# Table of density of states near the Fermi level, formation energy and volume per atom for crystals that contain silicon

Each of the 10 crystals that contain silicon below is given with its density of states near the Fermi level, formation energy and volume per atom. These were calculated with AM05 in VASP 6.6.1.

```
crystal	DOS within 0.2 eV of the Fermi level (states/eV per atom)	formation energy (eV/atom)	volume per atom (Å³)
WMoSiC (P3m1)	0.3	-0.12	12.252
CoPtSi2 (Pmc2_1)	0.2	-0.75	12.962
Ta3Co3Si2Ge (P-6)	0.8	-0.61	13.219
NiMoSi (half-Heusler)	1.2	-0.01	14.072
PdPtSi2 (Pmc2_1)	0.3	-0.70	14.610
HfSi2 (Fddd)	0.3	-0.66	15.625
ZrSi2 (Fddd)	0.3	-0.70	16.091
CdIrSi3 (I4mm)	0.4	-0.19	16.123
CrSi (P6_3/mmc)	0.9	0.52	16.485
CaZn2Si2 (P4/nmm)	0.2	-0.29	17.547
```

Crystals with a higher density of states near the Fermi level mostly have a higher formation energy too. One exception is Ta3Co3Si2Ge against WMoSiC. Ta3Co3Si2Ge has the higher density of states near the Fermi level (0.8 states/eV per atom against 0.3 states/eV per atom), but its formation energy is lower: -0.61 eV/atom against -0.12 eV/atom.